Computed bulk modulus, volume per atom and density of states near the Fermi level of crystals that contain nitrogen

For 18 crystals that contain nitrogen we calculated the bulk modulus, volume per atom and density of states near the Fermi level with PBEsol in the unnamed code, and the table collects the results.

```
crystal            bulk modulus (GPa)  volume per atom (Å³)  DOS within 0.2 eV of the Fermi level (states/eV per atom)
Al2W4CN (P-3m1)                 259.0                 12.80                                                        0.8
ZrHf2N (Cmmm)                   144.9                 17.19                                                        0.4
V2CN (P-6m2)                    273.4                 10.02                                                        0.5
ZrTiVN3 (P3m1)                  293.2                  9.82                                                        0.5
ZrNbMo2N4 (P2/m)                329.4                 10.50                                                        0.3
Ga3Sb2N (I-4m2)                  69.9                 21.72                                                        0.3
ZrHf2NbN4 (Cmmm)                291.2                 11.26                                                        0.4
Ti2RuC2N (P-3m1)                299.8                  9.63                                                        0.6
Zr2HfC2N (P3m1)                 249.6                 12.30                                                        0.2
Mo2AsN (P-6m2)                  265.4                 12.61                                                        0.5
Hf3TiN4 (Cmmm)                  279.8                 10.94                                                        0.4
WN (P6_3/mmc)                   408.9                  9.98                                                        0.3
TaN (P6_3/mmc)                  357.0                 10.62                                                        0.2
LaMgBN (P4/nmm)                  98.8                 15.41                                                        0.3
AlWN2 (P3m1)                    253.2                 11.01                                                        0.7
Ta2Nb2VN5 (P-6m2)               346.0                 10.23                                                        0.1
ZrNbN (P3m1)                    212.3                 14.56                                                        0.3
ZrTaN2 (Pmma)                   309.4                 11.04                                                        0.4
```

Roughly speaking, the crystals with the larger volume per atom are the ones with the lower bulk modulus, though there are exceptions. TaN and ZrTiVN3 go against the trend. TaN has the larger volume per atom of the two (10.62 Å³ versus 9.82 Å³), but its bulk modulus of 357.0 GPa is higher than the 293.2 GPa we get for ZrTiVN3. The volume per atom spans from 9.63 Å³ for Ti2RuC2N up to 21.72 Å³ for Ga3Sb2N.